Calculations with PBE in VASP give the lattice parameter a and electronic permittivity of the 6 crystals of space group Pbam collected in the table.

| crystal | a (Å) | electronic relative permittivity |
|---|---|---|
| Mg2SnO4 | 5.209 | 3.597 |
| Ta2O5 | 5.781 | 3.921 |
| Ca2SnO4 | 5.803 | 3.958 |
| Ba2SnO4 | 6.493 | 4.359 |
| Ca2PbO4 | 5.893 | 4.737 |
| Ba2PbO4 | 6.559 | 5.022 |

The highest electronic permittivity in the table belongs to Ba2PbO4, at 5.022, and the lowest to Mg2SnO4, at 3.597. By and large, electronic permittivity and lattice parameter a rise together in this table, with a higher electronic permittivity usually meaning a larger lattice parameter a. Not every pair fits, however. For Ca2PbO4 and Ba2SnO4 the electronic permittivity is 4.737 and 4.359, and the lattice parameter a is 5.893 Å and 6.493 Å, so the higher electronic permittivity here goes with the smaller lattice parameter a. If we separate the 3 crystals that contain tin from the rest, we find a mean electronic permittivity of 3.971 for them and of 4.560 for the others.